# Computed Debye temperature, Poisson's ratio and elastic constant C44 of crystals that contain gallium

This page collects 12 crystals that contain gallium together with their Debye temperature, Poisson's ratio and elastic constant C44, which we calculated with MACE-MPA-0 using MACE.

| crystal | structure | elastic Debye temperature (K) | Poisson's ratio | C44 (GPa) |
|---|---|---|---|---|
| GaAuS2 | P3m1 | 160.13 | 0.412 | 11.87 |
| GaAg2BiO4 | P-3m1 | 234.69 | 0.391 | 15.00 |
| Ga3In5Pt4 | P-43m | 162.79 | 0.399 | 19.41 |
| Li3NbGa3O8 | R-3m | 468.93 | 0.302 | 24.02 |
| NaSrGa6 | P4/mmm | 225.44 | 0.277 | 24.55 |
| Al2Ga6As7P | P3m1 | 316.06 | 0.298 | 27.72 |
| Al2GaSbP2 | P3m1 | 357.49 | 0.299 | 32.15 |
| MgScGaO4 | R3m | 575.75 | 0.318 | 68.95 |
| YSc2Ga2N5 | R3m | 559.64 | 0.303 | 77.64 |
| YSc2GaN4 | P4/mmm | 658.69 | 0.246 | 103.90 |
| AlGa2N3 | P-3m1 | 710.61 | 0.255 | 105.89 |
| YAl3Ga2N6 | P3m1 | 720.27 | 0.258 | 116.55 |

Of all the crystals in the table, YAl3Ga2N6 has the highest elastic constant C44 at 116.55 GPa, while GaAuS2 has the lowest at 11.87 GPa. Crystals with a higher Debye temperature mostly have a higher elastic constant C44 as well, although the trend is not strict. The tendency does not hold for Li3NbGa3O8 and Al2Ga6As7P. Although the Debye temperature of Li3NbGa3O8 is higher (468.93 K against 316.06 K), its elastic constant C44 is lower than that of Al2Ga6As7P (24.02 GPa against 27.72 GPa). If we separate out the 4 crystals that contain nitrogen, their mean elastic constant C44 is 101.00 GPa, against 27.96 GPa for the remainder of the table.